Data set of films with (0001) faces that contain aluminium with density of states near the Fermi level and work function

The data set covers 6 films with (0001) faces that contain aluminium. For each of them it gives the density of states near the Fermi level and work function, calculated with r2SCAN using VASP. Before these calculations, the crystal structures had been relaxed with PBE.

| crystal | crystal structure | film | DOS within 0.2 eV of the Fermi level (states/eV per atom) | work function (eV) |
|---|---|---|---|---|
| Mn3Al3Ir2(0001) | – | 8 Å, Al at the surface | 0.890 | 4.718 |
| Al3Pd2(0001) | P-3m1 | 15.7 Å | 0.215 | 4.422 |
| Al3Ni2(0001) | P-3m1 | 19.6 Å | 0.242 | 4.334 |
| Mg2AlAu(0001) | – | 8 Å, Al at the surface | 0.295 | 4.259 |
| Li3Al2(0001) | R-3m | 14.1 Å | 0.444 | 4.258 |
| Al3In2(0001) | – | 12 Å, In at the surface | 0.446 | 3.679 |

No clear connection between work function and density of states near the Fermi level can be seen in these data. At the top end of the work function range stands Mn3Al3Ir2(0001) with 4.718 eV. The bottom end is Al3In2(0001) with 3.679 eV.